Crystals of three elements: mean nearest-neighbour distance and Young's modulus

Here are the calculated mean nearest-neighbour distance and Young's modulus of 11 crystals of three elements. Method: PET-OMAD-S+D3(BJ), run in UPET 0.3.1.

```
crystal          mean nearest-neighbour distance (Å)  Young's modulus (GPa)
Bi4Te3S3 (C2/m)                                2.832                   57.8
As2Te2Se (R-3m)                                2.776                   64.8
AlIn2Sb3 (P3m1)                                2.708                   57.9
TaNb3P4 (Cc)                                   2.487                  267.6
ScInN2 (P4/mmm)                                2.260                  314.7
ScInN2 (R-3m)                                  2.242                  288.5
YSc2N3 (C2/m)                                  2.237                  356.0
Be2SeS (I-42d)                                 2.111                  144.8
GeSnO4 (Cmmm)                                  1.919                  257.9
Si5SnC6 (P31m)                                 1.894                  378.5
Si7GeC8 (Pm)                                   1.878                  411.4
```

The mean nearest-neighbour distance and the Young's modulus mostly run against each other: a larger mean nearest-neighbour distance usually means a lower Young's modulus. Compare ScInN2 (P4/mmm) and Be2SeS. ScInN2 (P4/mmm) has a larger mean nearest-neighbour distance (2.260 Å, against 2.111 Å for Be2SeS), but a higher Young's modulus (314.7 GPa, against 144.8 GPa). This also happens for ScInN2 (R-3m) and GeSnO4. ScInN2 (R-3m) has the larger mean nearest-neighbour distance, 2.242 Å compared with 1.919 Å. Still, the Young's modulus of ScInN2 (R-3m) is higher, 288.5 GPa compared with 257.9 GPa. The highest Young's modulus is found for Si7GeC8 (411.4 GPa), the lowest Young's modulus for Bi4Te3S3 (57.8 GPa). Of the crystals, 3 contain nitrogen. Their mean Young's modulus is 319.7 GPa, against 205.1 GPa for the others.